Using r2SCAN in VASP, densities of states near the Fermi level were calculated for 8 crystals of space group P-4m2, and the table gives the results. The crystal structures were relaxed beforehand with another method, PBEsol. The mean atomic mass is not a result of the calculations but follows directly from the formula.

| crystal | DOS within 0.2 eV of the Fermi level (states/eV per atom) | mean atomic mass (u) |
|---|---|---|
| TiWO4 | 1.026 | 49.28 |
| Mn2Co3Ni3 | 0.752 | 57.84 |
| AlRuN2 | 0.576 | 39.02 |
| Pb3C | 0.462 | 158.40 |
| Ca2HfMnBi4 | 0.384 | 143.69 |
| Sn3C | 0.321 | 92.04 |
| Si3C | 0.101 | 24.07 |
| Ge3C | 0.068 | 57.48 |

At the top of the range, TiWO4 reaches a density of states near the Fermi level of 1.026 states/eV per atom. At the bottom stands Ge3C with 0.068 states/eV per atom. Here, knowing the mean atomic mass of a crystal says little about its density of states near the Fermi level. On average, the density of states near the Fermi level is 0.238 states/eV per atom for the 4 crystals that contain carbon and 0.684 states/eV per atom for the others.